### Crystals of space group P-6m2 compared by product of resistivity and mean free path and Fermi velocity

The following table gives calculated product of resistivity and mean free path and Fermi velocity for 10 crystals of space group P-6m2. The calculations used r2SCAN and were carried out in VASP.

```
crystal  resistivity × mean free path (×10⁻¹⁶ Ω m²)  mean Fermi velocity (×10⁵ m/s)
ZrWC2                                        26.726                           3.064
AgPd2Sn                                      13.124                           7.071
TaNbGe2                                      11.394                           3.883
HfWC2                                        10.941                           7.372
InCuAg2                                      10.659                          11.121
ZrWGe2                                       10.294                           3.897
HfTaCu2                                       9.651                           3.032
Ag2AuSn                                       9.622                          12.071
TiTaCu2                                       9.211                           2.827
Cu2AgSn                                       8.024                           9.890
```

There is no clear connection here between Fermi velocity and product of resistivity and mean free path. Although the Fermi velocity of ZrWC2 (3.064 ×10⁵ m/s) almost matches that of HfTaCu2 (3.032 ×10⁵ m/s), the product of resistivity and mean free path does not: 26.726 ×10⁻¹⁶ Ω m² against 9.651 ×10⁻¹⁶ Ω m².